## Table of density, density of states near the Fermi level and Fermi velocity: crystals that contain zirconium

The table gives density, density of states near the Fermi level and Fermi velocity for 7 crystals that contain zirconium, calculated with BLYP in VASP 6.6.1.

```
crystal,density (g/cm³),DOS within 0.2 eV of the Fermi level (states/eV per atom),mean Fermi velocity (×10⁵ m/s)
ZrHfCN (P4/mmm),9.614,0.25,8.2
Zr2CN (R3m),5.275,0.43,4.2
ZrC (rock salt),6.339,0.15,5.5
ZrNbIr2 (Amm2),12.814,0.72,3.5
ZrCuN2 (P3m1),5.991,1.02,2.3
ZrNbFe2 (Amm2),7.760,1.32,2.3
ZrNbNi2 (Pm),7.649,1.19,1.8
```

Across these crystals, density and density of states near the Fermi level appear unrelated. Split by whether they contain niobium, the crystals give mean densities of 9.408 g/cm³ for the 3 that do and 6.805 g/cm³ for the others. Density ranges from 5.275 g/cm³ for Zr2CN to 12.814 g/cm³ for ZrNbIr2.